For 11 elemental crystals, the Young's modulus, volume per atom, density and longitudinal speed of sound were calculated with LAK using VASP 6.6.1. The results are given in the table below.

| crystal | Young's modulus (GPa) | volume per atom (Å³) | density (g/cm³) | longitudinal speed of sound (km/s) |
|---|---|---|---|---|
| Ru (fcc) | 412.7 | 14.136 | 11.9 | 6.5 |
| Cr (bcc) | 340.6 | 11.732 | 7.4 | 7.7 |
| Rh (fcc) | 336.3 | 14.499 | 11.8 | 5.8 |
| Mo (bcc) | 297.4 | 16.327 | 9.8 | 6.4 |
| Ni (fcc) | 274.3 | 11.156 | 8.7 | 6.3 |
| Co (fcc) | 242.3 | 11.564 | 8.5 | 6.1 |
| Ta (bcc) | 170.4 | 19.010 | 15.8 | 4.2 |
| Ge (diamond) | 124.0 | 24.293 | 5.0 | 5.2 |
| Ti (fcc) | 114.4 | 18.200 | 4.4 | 6.2 |
| Sn (diamond) | 58.2 | 38.069 | 5.2 | 3.6 |
| Au (fcc) | 34.4 | 19.253 | 17.0 | 2.6 |

The highest longitudinal speed of sound in the set belonged to Cr, at 7.7 km/s, while Au had the lowest longitudinal speed of sound, at 2.6 km/s. A tendency was seen for the longitudinal speed of sound to be higher in crystals with a higher Young's modulus. An exception was Rh, whose Young's modulus of 336.3 GPa exceeded the 274.3 GPa of Ni, while its longitudinal speed of sound of 5.8 km/s was lower than the 6.3 km/s of Ni.